# Computed mean nearest-neighbour distance and minimum direct gap for sheets that contain molybdenum

For 11 sheets that contain molybdenum I have computed the mean nearest-neighbour distance and minimum direct gap with PBE+D3(BJ), using GPAW. The results are collected in the table below.

```
crystal,form,mean nearest-neighbour distance (Å),minimum direct gap (eV)
MoSeS,4 layers,2.445,1.585
WMoSe3S,2 layers,2.469,1.289
MoPBr,single layer,2.511,0.293
MoAsF,single layer,2.314,1.440
MoSe2,"parallel, Se over Mo",2.527,1.469
MoTe2,"turned 180°, Te over a hollow",2.712,1.153
WMoSe4,3 layers,2.530,1.209
Mo2TeSeS2,single layer,2.479,1.482
Mo4Se7S,2 layers,2.484,1.389
MoTeS,3 layers,2.515,1.052
ZrMoTeO8,2 layers,1.809,3.191
```

The largest mean nearest-neighbour distance in the table belongs to MoTe2 and the smallest to ZrMoTeO8. On the whole, crystals with a larger mean nearest-neighbour distance have a smaller minimum direct gap, although there are exceptions.

I note an exception in MoSe2 and WMoSe3S. Although MoSe2 has a larger mean nearest-neighbour distance (2.527 Å) than WMoSe3S (2.469 Å), its minimum direct gap of 1.469 eV is larger than the 1.289 eV found for WMoSe3S. With a mean nearest-neighbour distance of 2.511 Å, MoPBr is very close to MoSe2 at 2.527 Å. The minimum direct gap, on the other hand, is 0.293 eV for MoPBr and 1.469 eV for MoSe2.